Calculated band gap and effective electron mass for crystals that contain germanium

The table below lists band gap and effective electron mass for 11 crystals that contain germanium. All values were calculated with rev-vdW-DF2 in CP2K. All geometries come from a prior relaxation with PBEsol.

\begin{tabular}{lrrr}
\hline
crystal & structure & band gap (eV) & electron mass (mₑ) \\
\hline
ZrSi4GeN8 & Pm & 2.52 & 0.76 \\
HfGeO4 & I4\_1/a & 4.26 & 0.73 \\
Si5GeN8 & Pm & 4.15 & 0.51 \\
Si2GeO6 & C2 & 4.72 & 0.51 \\
Si2GeN4 & P2\_1/m & 3.66 & 0.42 \\
Si3GeO8 & Cmmm & 3.84 & 0.41 \\
MgGeN2 & R-3m & 2.36 & 0.39 \\
Si3GeO8 & R-3 & 2.79 & 0.37 \\
Mg2GeO4 & spinel & 3.38 & 0.33 \\
In2Ge2O7 & C2/m & 1.96 & 0.23 \\
GeSn5N8 & Pm & 0.43 & 0.13 \\
\hline
\end{tabular}

Sorting by effective electron mass roughly sorts by band gap too. A larger effective electron mass mostly means a larger band gap. Compare ZrSi4GeN8 and Si3GeO8 (Cmmm). Effective electron mass: 0.76 mₑ and 0.41 mₑ. Band gap: 2.52 eV and 3.84 eV. So ZrSi4GeN8 has the larger effective electron mass but the smaller band gap.